Computed mean nearest-neighbour distance and density, crystals of space group C2/m

The table below lists the mean nearest-neighbour distance and density of 8 crystals of space group C2/m, which we calculate with PBEsol in CP2K. Unlike the other values, the mean atomic mass follows directly from the formula.

| crystal | mean nearest-neighbour distance (Å) | mean atomic mass (u) | density (g/cm³) |
|---|---|---|---|
| Co2NiPtSi8 | 2.3099 | 49.7 | 6.13 |
| Zr2WSnS8 | 2.4694 | 61.8 | 4.59 |
| Si3C | 1.9993 | 24.1 | 2.59 |
| Hf2WSnS8 | 2.4606 | 76.3 | 5.77 |
| Ti2WSnS8 | 2.4188 | 54.6 | 4.45 |
| In2Ge2O7 | 1.8390 | 44.3 | 5.53 |
| ScBP2 | 2.0627 | 29.4 | 3.40 |
| Hf4ZnPt | 2.8556 | 162.4 | 14.11 |

For density, the values run between 2.59 g/cm³ for Si3C and 14.11 g/cm³ for Hf4ZnPt. As a rule, where the density is higher, the mean atomic mass is higher too.

Compare Co2NiPtSi8 with Zr2WSnS8: Co2NiPtSi8 has the higher density, 6.13 g/cm³ against 4.59 g/cm³, while its mean atomic mass of 49.7 u is lower than the 61.8 u of Zr2WSnS8. With a volume per atom of 22.374 Å³ against 13.472 Å³, Zr2WSnS8 spreads its mass over more space than Co2NiPtSi8 does. That is why it is less dense even with the heavier atoms. Along Ti2WSnS8 4.45 g/cm³, Zr2WSnS8 4.59 g/cm³, Hf2WSnS8 5.77 g/cm³, where one element moves down its group, the density rises step by step.